# Mean nearest-neighbour distance and density of crystals of space group Immm

This table gives mean nearest-neighbour distance and density for 13 crystals of space group Immm. The values are not measured. They were calculated with r2SCAN, using VASP 6.6.1.

```
crystal    mean nearest-neighbour distance (Å)  density (g/cm³)
WB4                                     1.8718            8.821
ThCr2B6                                 1.9570            7.825
Hf2GeSnO8                               1.9698            8.080
Nb3RuO8                                 2.0065            6.095
YAl2N3                                  2.0646            4.826
BaS2                                    2.4723            3.642
AlRu3                                   2.5160           10.146
Zn3Se2S                                 2.5732            5.951
Al2Cu                                   2.6720            4.574
TiAl2                                   2.7580            3.501
GaIn2Se3                                2.8391            6.187
Sr2CdPt2                                2.9249            9.007
InSb                                    3.0428            7.144
```

Of all crystals in the table, InSb has the largest mean nearest-neighbour distance and WB4 the smallest. The mean nearest-neighbour distance does not follow the density in any clear way for these crystals. Compare Nb3RuO8 and GaIn2Se3. Their densities are close, 6.095 g/cm³ against 6.187 g/cm³. Their mean nearest-neighbour distances are not: 2.0065 Å against 2.8391 Å.